Crystals of space group P4/mmm and their calculated elastic constant C44, transverse speed of sound and mean nearest-neighbour distance

For this part of the work we calculated the elastic constant C44, transverse speed of sound and mean nearest-neighbour distance of 7 crystals of space group P4/mmm, using PBEsol as implemented in SIESTA, and the results are collected in the table below.

| crystal | C44 (GPa) | transverse speed of sound (km/s) | mean nearest-neighbour distance (Å) |
|---|---|---|---|
| BaSrAsCl | 11.7 | 2.2 | 3.16 |
| LiBi | 12.1 | 1.4 | 3.17 |
| Li2InPTe | 14.3 | 2.1 | 2.60 |
| CaLiMg2 | 27.2 | 3.4 | 3.11 |
| KRu2BiO6 | 69.0 | 3.3 | 2.09 |
| SrFeO2 | 72.8 | 3.8 | 2.10 |
| Ba2ZrTaO6 | 82.0 | 3.6 | 2.22 |

The largest mean nearest-neighbour distance in the table belongs to LiBi (3.17 Å), and the smallest to KRu2BiO6 (2.09 Å). There is a general tendency for the mean nearest-neighbour distance to be smaller where the elastic constant C44 is higher, even if not every crystal follows it. The comparison between Ba2ZrTaO6 and KRu2BiO6 runs the other way. Although the elastic constant C44 of Ba2ZrTaO6 is higher, at 82.0 GPa against 69.0 GPa, its mean nearest-neighbour distance is larger, at 2.22 Å against 2.09 Å.